For 7 crystals that contain indium, we calculated the minimum optical phonon frequency, Young's modulus, density of states near the Fermi level and maximum zone-centre phonon frequency without LO shift with PBE in SIESTA, and the results are collected below.

```
crystal,structure,min. optical phonon at Γ (cm⁻¹),Young's modulus (GPa),DOS within 0.2 eV of the Fermi level (states/eV per atom),"max. phonon at Γ, no LO shift (cm⁻¹)"
TiInO3,cubic perovskite,-168.44,187,0.274,509
In3CoCu,P3m1,98.23,108,0.412,206
InAu2Pd,Pmmm,77.91,85,0.462,161
Li2LaIn,Heusler,100.52,70,0.295,329
LuIn3,Cu3Au type,83.48,63,0.409,135
Li2InCu,Heusler,99.74,54,0.314,398
GaInSb2,R-3m,60.91,37,0.622,115
```

The density of states near the Fermi level ranges from 0.274 states/eV per atom for TiInO3 up to 0.622 states/eV per atom for GaInSb2. Broadly speaking, crystals whose density of states near the Fermi level is higher mostly have a lower maximum zone-centre phonon frequency without LO shift. Comparing In3CoCu and LuIn3 shows an exception. The density of states near the Fermi level is higher for In3CoCu (0.412 states/eV per atom) than for LuIn3 (0.409 states/eV per atom). The maximum zone-centre phonon frequency without LO shift, however, is higher for In3CoCu (206 cm⁻¹) than for LuIn3 (135 cm⁻¹). Negative values in the phonon table stand for imaginary frequencies, which means the structure is not stable in this form.